## Table of ionisation energy, band gap and electron affinity for films that contain zinc

I calculated the ionisation energy, band gap and electron affinity of 11 films that contain zinc with PBEsol, using VASP, and put the results in the table below.

| crystal | crystal structure | film | ionisation energy (eV) | band gap (eV) | electron affinity (eV) |
|---|---|---|---|---|---|
| MgZnO2(001) | – | 11 Å, Zn at the surface | 4.530 | 1.39 | 3.1 |
| MgZn2Te3(100) | – | 11 Å, Te at the surface | 5.366 | 1.92 | 3.4 |
| ZnCd2Te2Se(11-20) | P3m1 | 4.4 Å | 5.495 | 2.01 | 3.5 |
| MgZnTe2(11-20) | R3m | 6.6 Å | 5.453 | 1.81 | 3.6 |
| Zn2SeS(11-20) | R3m | 5.8 Å | 5.811 | 2.10 | 3.7 |
| Zn2TeSe(11-20) | P3m1 | 10.3 Å | 5.362 | 1.64 | 3.7 |
| Zn4CdTeSe4(010) | Imm2 | 6.2 Å | 4.976 | 1.11 | 3.9 |
| CdZnS2(11-20) | P3m1 | 9.8 Å | 6.031 | 1.96 | 4.1 |
| MgZn3O4(100) | Imm2 | 5.2 Å | 5.395 | 1.32 | 4.1 |
| ZnGeAs2(11-20) | R3m | 8.0 Å | 4.877 | 0.20 | 4.7 |
| Zn3W3S4O8(001) | – | 7 Å, S at the surface | 6.810 | 1.85 | 5.0 |

Zn2SeS(11-20) has the largest band gap in the table at 2.10 eV, and ZnGeAs2(11-20) has the smallest band gap at 0.20 eV. As a rough trend, the entries with a larger band gap also have a higher ionisation energy.

One case that doesn't fit is ZnCd2Te2Se(11-20) compared with Zn3W3S4O8(001). The band gap of ZnCd2Te2Se(11-20) is 2.01 eV and that of Zn3W3S4O8(001) is 1.85 eV, but the ionisation energy of ZnCd2Te2Se(11-20) (5.495 eV) is lower than the 6.810 eV of Zn3W3S4O8(001). The mean band gap is 1.97 eV among the 3 crystals that contain sulfur, against 1.43 eV among those that don't.